This table covers 7 crystals of space group P3m1. Its columns hold the minimum direct gap, effective hole mass, density and mean nearest-neighbour distance, which we obtain from LDA calculations in VASP 6.6.1.

| crystal | minimum direct gap (eV) | hole mass (mₑ) | density (g/cm³) | mean nearest-neighbour distance (Å) |
|---|---|---|---|---|
| W2Se3S | 1.4 | 0.81 | 9.28 | 2.48 |
| Ge2SnTe2Se | 0.3 | 0.10 | 6.44 | 2.83 |
| Zn5HgTe6 | 0.5 | 0.18 | 6.36 | 2.61 |
| MgZrN2 | 2.9 | 0.56 | 4.84 | 2.06 |
| Ga3AlN4 | 2.5 | 0.57 | 5.57 | 1.91 |
| MgZn2Se3 | 1.5 | 0.27 | 4.74 | 2.43 |
| BaGeCO | 1.1 | 2.14 | 5.88 | 2.06 |

Crystals with a larger minimum direct gap mostly have a smaller mean nearest-neighbour distance. MgZn2Se3 and BaGeCO break the tendency. The minimum direct gap is larger for MgZn2Se3 (1.5 eV, against 1.1 eV), while the mean nearest-neighbour distance is larger for MgZn2Se3 (2.43 Å, against 2.06 Å). The mean nearest-neighbour distance ranges from 1.91 Å for Ga3AlN4 to 2.83 Å for Ge2SnTe2Se.